## Computed values of maximum shift of a host atom and outward shift of the neighbours for point defects in crystals that contain iodine

My calculations with MACE-MPA-0 in MACE 0.3.16 gave the maximum shift of a host atom and outward shift of the neighbours of the 12 point defects in crystals that contain iodine shown in the table.

| crystal | crystal structure | defect | max. shift of a host atom (Å) | mean outward shift of neighbours (Å) |
|---|---|---|---|---|
| Ba2SbI | P3m1 | I vacancy, cell of 35 atoms | 0.1 | 0.08 |
| Cs2HgPdI6 | I4/mmm | Hg-on-Pd antisite, cell of 40 atoms | 0.2 | 0.23 |
| CsI | rock salt | Cs-on-I antisite, cell of 32 atoms | 0.3 | 0.26 |
| Cs2SnI6 | Fm-3m | I vacancy, cell of 35 atoms | 0.3 | 0.25 |
| Tl3ICl2 | P-6m2 | I vacancy, cell of 23 atoms | 0.3 | 0.04 |
| CsMnI3 | P6_3/mmc | I vacancy, cell of 29 atoms | 0.4 | 0.32 |
| Ca3PI3 | Pm-3m | I-on-P antisite, cell of 28 atoms | 0.4 | 0.40 |
| BaI2 | P-62m | Ba vacancy (site 2 of 2), cell of 26 atoms | 0.4 | 0.19 |
| Ag3IBr2 | P-3m1 | I vacancy, cell of 23 atoms | 0.5 | 0.12 |
| CdHgAsI | R3m | I-on-Hg antisite, cell of 28 atoms | 0.6 | 0.62 |
| TlGeI3 | Cmcm | Ge-on-I antisite (site 2 of 2), cell of 30 atoms | 0.7 | -0.22 |
| ZrPI | – | Zr vacancy, sheet, cell of 35 atoms | 2.2 | -0.73 |

The maximum shift of a host atom and the outward shift of the neighbours do not seem to be related in any clear way here. I found the largest outward shift of the neighbours for the I-on-Hg antisite in CdHgAsI, at 0.62 Å, while the smallest belongs to the Zr vacancy in ZrPI, at -0.73 Å.